### Results for nitrogen-doped crystals: maximum gap near the Fermi level, substitution energy and change in volume per atom

Listed below are 9 nitrogen-doped crystals together with their maximum gap near the Fermi level, substitution energy and change in volume per atom, as calculated with PBEsol using VASP 6.6.1.

| crystal | crystal structure | defect | max. gap near the Fermi level (eV) | substitution energy (eV) | change in volume (%) |
|---|---|---|---|---|---|
| HfO2 | P4_2/nmc | N-doped, cell of 24 atoms | 3.3 | 5.593 | 0.715 |
| ZrHfO4 | Pc | N-doped, cell of 24 atoms | 2.6 | 5.503 | 0.359 |
| C | I4_1/amd | N-doped, −1% biaxial strain in the (001) plane, cell of 32 atoms | 3.4 | 4.085 | 0.415 |
| NaLuS2 | R-3m | N-doped, cell of 28 atoms | 2.2 | 3.251 | −2.258 |
| CoSbS | P2_13 | N-doped, cell of 24 atoms | 0.4 | 3.061 | −2.426 |
| Mg2Zn2Se3S | P3m1 | N-doped, cell of 32 atoms | 1.8 | 3.030 | −3.220 |
| Si3GeC4 | P3m1 | N-doped, cell of 32 atoms | 1.1 | −0.255 | −0.463 |
| SiSn5C6 | P31m | N-doped, cell of 36 atoms | 1.1 | −0.366 | 0.313 |
| SiC | I-4m2 | N-doped, +1% biaxial strain in the (001) plane, cell of 54 atoms | 1.0 | −0.973 | −0.382 |

The table shows a tendency for the maximum gap near the Fermi level to be larger in crystals whose substitution energy is higher. N-doped CoSbS and N-doped SiSn5C6 run against this tendency. N-doped CoSbS has the higher substitution energy of the two (3.061 eV and −0.366 eV), while its maximum gap near the Fermi level is smaller (0.4 eV and 1.1 eV). Defect energies here refer to neutral defects and to atoms exchanged with the pure elements.